For 13 crystals of space group Cm, the mean nearest-neighbour distance, Poisson's ratio and shear modulus were calculated with PET-OMAD-S, using UPET. The results are gathered in the table below.

| crystal | mean nearest-neighbour distance (Å) | Poisson's ratio | shear modulus (GPa) |
|---|---|---|---|
| B4AsP3 | 1.9657 | 0.176 | 126.31 |
| AlIn2BAs4 | 2.3200 | 0.289 | 32.83 |
| Si10GeSn | 2.3691 | 0.268 | 44.08 |
| Mg3Zn2HgSe2S4 | 2.4159 | 0.402 | 12.13 |
| Au2HgSnSe3S | 2.4468 | 0.354 | 11.10 |
| Ge11Sn3 | 2.4948 | 0.271 | 30.37 |
| AlInSbP | 2.5216 | 0.312 | 24.44 |
| Cd3HgS4 | 2.5249 | 0.379 | 15.72 |
| ZnCd3Se4 | 2.5395 | 0.359 | 16.53 |
| Na2HgSnSe3S | 2.6094 | 0.357 | 8.15 |
| MgCd3Te4 | 2.8003 | 0.355 | 12.34 |
| In3Ag3Te5Se | 2.8603 | 0.332 | 21.54 |
| Ca2MgCd3Sb4 | 2.9173 | 0.284 | 21.74 |

The shear modulus ranges from 8.15 GPa for Na2HgSnSe3S to 126.31 GPa for B4AsP3. There is a tendency in the table for the shear modulus to be lower where the Poisson's ratio is higher. Cd3HgS4 and Au2HgSnSe3S are one example that goes against this tendency. Cd3HgS4 has the higher Poisson's ratio (0.379 against 0.354), but its shear modulus is higher: 15.72 GPa against 11.10 GPa.

Whether all of these crystals can be made is a question that calculations of this kind leave open, and some of them exist only on paper.